## Band gaps for a set of crystals with the cubic perovskite structure

The table covers 8 crystals with the cubic perovskite structure. Their band gaps were not measured but calculated, using HSE06@PBE as implemented in GPAW. Relaxed structures were taken from prior r2SCAN calculations. The column of mean atomic mass was derived from the chemical formula alone and was not calculated.

```
crystal  mean atomic mass (u)  band gap (eV)
SnPbO3                  74.78           3.08
YBO3                    29.54           4.66
NaNbO3                  32.78           3.53
NaTaO3                  50.39           4.12
LiNbO3                  29.57           3.56
KCaF3                   27.23           8.43
KNbO3                   36.00           3.40
RbPbBr3                106.48           2.12
```

The band gap ranged from 2.12 eV for RbPbBr3 to 8.43 eV for KCaF3. Where the mean atomic mass was higher, the band gap was mostly smaller. Not every pair followed it. NaTaO3 had a higher mean atomic mass than NaNbO3 (50.39 u against 32.78 u), but a band gap of 4.12 eV, which was larger than the 3.53 eV of NaNbO3. The series LiNbO3 3.56 eV, NaNbO3 3.53 eV, KNbO3 3.40 eV differed in only one element, taken from successive rows of one group, and its band gap decreased step by step.